Listed here are 7 crystals that contain niobium with their mean nearest-neighbour distance and density. The values come from calculations with PET-OMAD-S, run in UPET 0.3.1. Unlike the other columns, the mean atomic mass requires no calculation beyond the formula.

```
crystal,mean nearest-neighbour distance (Å),density (g/cm³),mean atomic mass (u)
LuNbS4 (I4_1/a),2.372,5.202,66.02
Ta5NbRu6 (C2/m),2.687,14.331,133.67
ScNbSi2 (Pmn2_1),2.527,4.992,48.51
ScNbSi (Fmmm),2.665,5.359,55.32
NbW7 (Pm-3),2.596,17.699,172.47
TiNb2N3 (P4/mmm),2.144,7.506,45.95
KNbO3 (R-3),2.058,3.975,36.00
```

In most cases, a crystal whose mean atomic mass is higher also has a larger mean nearest-neighbour distance. LuNbS4 runs against this tendency: its mean atomic mass of 66.02 u is higher than that of ScNbSi2 (48.51 u), yet its mean nearest-neighbour distance, 2.372 Å, is smaller than the 2.527 Å of ScNbSi2. Between KNbO3, at 2.058 Å, and Ta5NbRu6, at 2.687 Å, lie all other mean nearest-neighbour distances of the table.